## Films that contain tellurium: calculated surface energy, band gap and work function

For 9 films that contain tellurium, the surface energy, band gap and work function listed here were calculated with PBEsol, using Quantum ESPRESSO 7.5.

| crystal | crystal structure | film | surface energy (J/m²) | band gap (eV) | work function (eV) |
|---|---|---|---|---|---|
| ReTe2(110) | Pa-3 | 4.6 Å | 0.821 | 0.00 | 4.40 |
| Nb3Te4(0001) | P6_3/m | 5.4 Å | 0.879 | 0.00 | 4.51 |
| ReTeS(001) | F-43m | 5.0 Å | 0.664 | 0.00 | 4.80 |
| NiPt2Te3(100) | C2/m | 8.3 Å | 0.621 | 0.00 | 4.79 |
| CrTe(10-10) | NiAs type | 14.0 Å | 0.595 | 0.00 | 4.53 |
| ZrMoTe8(100) | P422 | 19.4 Å | 0.249 | 0.00 | 4.86 |
| PdPtTe4(001) | P2_1/c | 10.0 Å | 0.429 | 0.00 | 4.57 |
| LaTe2(100) | Pma2 | 15.8 Å | 0.682 | 0.00 | 4.39 |
| ZnCoTe2(10-10) | P-3m1 | 7.3 Å | 0.386 | 0.00 | 4.64 |

A larger work function is, for the most part, accompanied by a lower surface energy. One exception is ReTeS(001): its work function is larger than that of PdPtTe4(001) (4.80 eV against 4.57 eV), yet its surface energy, 0.664 J/m², is higher than that of PdPtTe4(001), 0.429 J/m².

In the comparison of Nb3Te4(0001) with LaTe2(100), the tendency is also broken. Here Nb3Te4(0001) shows the larger work function, 4.51 eV as opposed to 4.39 eV, but a surface energy of 0.879 J/m² that is higher than the 0.682 J/m² of LaTe2(100). Of the crystals listed, Nb3Te4(0001) has the highest surface energy, 0.879 J/m², and ZrMoTe8(100) the lowest, 0.249 J/m².